Listed below are 15 crystals that contain iron together with their elastic constant C44 and elastic constant C11. Each value comes from a calculation with PBE in VASP.

| crystal | C44 (GPa) | C11 (GPa) |
|---|---|---|
| Li4FeF7 (F-43m) | 25.8 | 67 |
| Ca2FeH6 (Fm-3m) | 38.5 | 132 |
| FeCu3 (Cu3Au type) | 41.4 | 157 |
| TiFeTe (half-Heusler) | 62.7 | 271 |
| Fe3Pt (Cu3Au type) | 63.2 | 185 |
| FeAg (P4/mmm) | 64.4 | 209 |
| Fe3Sn (Cu3Au type) | 89.6 | 167 |
| Fe2NiRu (P4/mmm) | 94.5 | 200 |
| MgFeCo2 (Heusler) | 97.7 | 186 |
| MnGaFePt (F-43m) | 108.1 | 202 |
| MnFeNi2 (P4/mmm) | 108.7 | 256 |
| AlFe2Mo (Heusler) | 113.8 | 258 |
| ZnFeCo2 (P4/mmm) | 125.6 | 221 |
| AlFe2Co3 (P4/mmm) | 132.9 | 260 |
| FeSi (P2_13) | 151.9 | 382 |

Of the crystals in the table, FeSi has the highest elastic constant C11, at 382 GPa, and Li4FeF7 has the lowest, at 67 GPa. The elastic constant C44 and the elastic constant C11 mostly move in the same direction. A crystal with a higher elastic constant C44 usually also has a higher elastic constant C11. One exception: MnGaFePt has a higher elastic constant C44 than TiFeTe (108.1 GPa against 62.7 GPa), while the elastic constant C11 of MnGaFePt is lower (202 GPa against 271 GPa).